Work function and mean nearest-neighbour distance of films with (110) faces

The work function and mean nearest-neighbour distance shown here for 6 films with (110) faces were not measured but calculated, with PBEsol as implemented in VASP 6.6.1.

| crystal | crystal structure | film | work function (eV) | mean nearest-neighbour distance (Å) |
|---|---|---|---|---|
| LuS(110) | rock salt | 7.5 Å | 3.177 | 2.61 |
| Ti2In3N5(110) | – | 8 Å, Ti at the surface | 3.447 | 2.11 |
| SnSe(110) | rock salt | 19.2 Å | 4.203 | 2.87 |
| TiAlCoCu(110) | P4mm | 4.0 Å | 4.333 | 2.39 |
| NiCu3Ru(110) | I4mm | 3.6 Å | 4.846 | 2.39 |
| FeRh(110) | – | 8 Å, Fe at the surface | 4.938 | 2.53 |

The largest work function in the table was found for FeRh(110) (4.938 eV), the smallest for LuS(110) (3.177 eV). No clear relation between the work function and the mean nearest-neighbour distance was evident in this table.